### Table of minimum direct gaps for crystals that contain phosphorus

I calculated the minimum direct gaps of 12 crystals that contain phosphorus with rev-vdW-DF2, using Quantum ESPRESSO 7.5, and collected the results in the table below. Before these calculations, the crystal structures were relaxed with PBE. The mean atomic mass is not a result of the calculations. It follows directly from each formula.

| crystal | structure | mean atomic mass (u) | minimum direct gap (eV) |
|---|---|---|---|
| SrMg2P2 | P-3m1 | 39.6 | 2.15 |
| Li3P | P6_3/mmc | 12.9 | 2.14 |
| LiPS3 | C2/m | 26.8 | 2.07 |
| NaPS3 | C2/m | 30.0 | 2.07 |
| KPS3 | C2/m | 33.3 | 1.80 |
| Al3InP4 | P-43m | 40.0 | 1.76 |
| AgPS3 | C2/m | 47.0 | 1.64 |
| InPS3 | Immm | 48.4 | 1.63 |
| B2PN | P3m1 | 16.7 | 0.99 |
| Cu4SnP10 | R3m | 45.5 | 0.84 |
| ZnGeAsP | I2_12_12_1 | 61.0 | 0.39 |
| AlIn2SbP2 | I-4m2 | 73.4 | 0.15 |

- Most crystals with a larger minimum direct gap come out with a lower mean atomic mass.
- This does not hold for SrMg2P2 and B2PN: SrMg2P2 has the larger minimum direct gap of the two, 2.15 eV against 0.99 eV, and still the higher mean atomic mass, 39.6 u against 16.7 u.
- Of the crystals in the table, 5 contain sulfur. Their mean minimum direct gap is 1.84 eV, while the others average 1.20 eV.
- For SrMg2P2 I get a minimum direct gap of 2.15 eV and for Li3P one of 2.14 eV, nearly the same. The mean atomic mass, however, is 39.6 u for SrMg2P2 and 12.9 u for Li3P.